This table collects calculated volume per atom and density for 9 crystals of space group I-4m2. The calculations were carried out in the unnamed code with r2SCAN. The mean atomic mass in the table is not a calculated result, as it follows directly from the chemical formula.

```json
[
  {"crystal": "Mg2CdHg2Te5", "volume per atom (Å³)": 34.74, "mean atomic mass (u)": 120.02, "density (g/cm³)": 5.74},
  {"crystal": "GeSb2Te2S2", "volume per atom (Å³)": 28.17, "mean atomic mass (u)": 90.78, "density (g/cm³)": 5.35},
  {"crystal": "Si2Pb3C", "volume per atom (Å³)": 26.04, "mean atomic mass (u)": 114.96, "density (g/cm³)": 7.33},
  {"crystal": "In2CuPSe2", "volume per atom (Å³)": 24.98, "mean atomic mass (u)": 80.35, "density (g/cm³)": 5.34},
  {"crystal": "ZrHfS4", "volume per atom (Å³)": 23.85, "mean atomic mass (u)": 66.33, "density (g/cm³)": 4.62},
  {"crystal": "Si12SnC3", "volume per atom (Å³)": 16.82, "mean atomic mass (u)": 30.74, "density (g/cm³)": 3.03},
  {"crystal": "SrCu4PbO4", "volume per atom (Å³)": 14.78, "mean atomic mass (u)": 61.30, "density (g/cm³)": 6.89},
  {"crystal": "Hf2GeSnO8", "volume per atom (Å³)": 12.32, "mean atomic mass (u)": 56.36, "density (g/cm³)": 7.60},
  {"crystal": "Ta2Al3N3O4", "volume per atom (Å³)": 11.79, "mean atomic mass (u)": 45.74, "density (g/cm³)": 6.44}
]
```

The volume per atom is largest for Mg2CdHg2Te5, at 34.74 Å³, and smallest for Ta2Al3N3O4, at 11.79 Å³. Crystals whose volume per atom is larger mostly turn out to have a higher mean atomic mass as well.

Si12SnC3 and Hf2GeSnO8 are a case where the tendency fails, since Si12SnC3 has the larger volume per atom (16.82 Å³ compared with 12.32 Å³) but a mean atomic mass that is lower (30.74 u compared with 56.36 u). Taking the 3 crystals that contain oxygen on their own gives a mean volume per atom of 12.96 Å³, while the rest of the table averages 25.77 Å³.